### Crystals of space group Pa-3 that contain selenium compared by formation energy, density and lattice parameter a

None of the values in this table are measured. The formation energy, density and lattice parameter a of these 6 crystals of space group Pa-3 that contain selenium come from PBE calculations carried out in Quantum ESPRESSO 7.5. Unlike the other columns, the mean atomic mass needs no calculation, since the formula alone fixes it.

| crystal | formation energy (eV/atom) | density (g/cm³) | a (Å) | mean atomic mass (u) |
|---|---|---|---|---|
| RhSe2 | -0.40 | 7.7 | 6.082 | 87.0 |
| HgSe2 | -0.01 | 7.4 | 6.866 | 119.5 |
| CoSe2 | -0.26 | 7.3 | 5.823 | 72.3 |
| PdSe2 | -0.25 | 7.1 | 6.270 | 88.1 |
| CdSe2 | -0.33 | 5.8 | 6.748 | 90.1 |
| ZnSe2 | -0.32 | 5.8 | 6.363 | 74.4 |

A larger lattice parameter a usually goes with a higher mean atomic mass in this table. This is a tendency, and it has exceptions. A counterexample is ZnSe2, which has a larger lattice parameter a than RhSe2 (6.363 Å against 6.082 Å) and still a mean atomic mass that is lower (74.4 u against 87.0 u). The series ZnSe2 6.363 Å, CdSe2 6.748 Å, HgSe2 6.866 Å swaps one element for its heavier neighbour in the same group, and the lattice parameter a rises throughout.

A known tendency of PBE is slightly too large volumes, and with them slightly too low densities.